**Electron affinity, minimum direct gap, ionisation energy and surface energy for a set of films with (11-20) faces**

The electron affinity, minimum direct gap, ionisation energy and surface energy given here for 11 films with (11-20) faces are calculated values (PBEsol, VASP).

| crystal | crystal structure | film | electron affinity (eV) | minimum direct gap (eV) | ionisation energy (eV) | surface energy (J/m²) |
|---|---|---|---|---|---|---|
| KMgAs(11-20) | P6_3mc | 4.5 Å | 2.0 | 1.0 | 3.00 | 0.4 |
| CaAlAs(11-20) | P3m1 | 7.9 Å | 3.0 | 0.5 | 3.32 | 0.7 |
| LaAgO2(11-20) | R-3m | 5.7 Å | 1.7 | 2.3 | 3.87 | 0.8 |
| Si4GeC(11-20) | P3m1 | 3.6 Å | 4.4 | 0.8 | 4.97 | 0.7 |
| KNaI2(11-20) | R-3m | 7.1 Å | 2.1 | 3.2 | 5.28 | 0.2 |
| AlGa4P2N3(11-20) | R3m | 6.8 Å | 4.0 | 1.3 | 5.31 | 0.7 |
| ZnHg4Se5(11-20) | R3m | 4.3 Å | 4.1 | 1.3 | 5.43 | 0.2 |
| ZnCdTe2(11-20) | P3m1 | 6.6 Å | 3.6 | 2.0 | 5.47 | 0.3 |
| Cd2SeS(11-20) | R3m | 6.3 Å | 4.1 | 1.6 | 5.75 | 0.4 |
| NaTaO3(11-20) | R3c | 5.5 Å | 1.9 | 3.9 | 5.76 | 1.0 |
| MgS(11-20) | wurtzite | 14.1 Å | 3.1 | 3.4 | 6.51 | 0.6 |

In general, the ionisation energy is higher where the minimum direct gap is larger. Although the minimum direct gap of LaAgO2(11-20) (2.3 eV) is larger than that of ZnHg4Se5(11-20) (1.3 eV), the ionisation energy of LaAgO2(11-20) (3.87 eV) is lower than that of ZnHg4Se5(11-20) (5.43 eV). Likewise, the minimum direct gap of KNaI2(11-20) (3.2 eV) is larger than that of Cd2SeS(11-20) (1.6 eV), while the ionisation energy of KNaI2(11-20) (5.28 eV) is lower than that of Cd2SeS(11-20) (5.75 eV). Among the listed crystals, the minimum direct gap is largest for NaTaO3(11-20) (3.9 eV) and smallest for CaAlAs(11-20) (0.5 eV).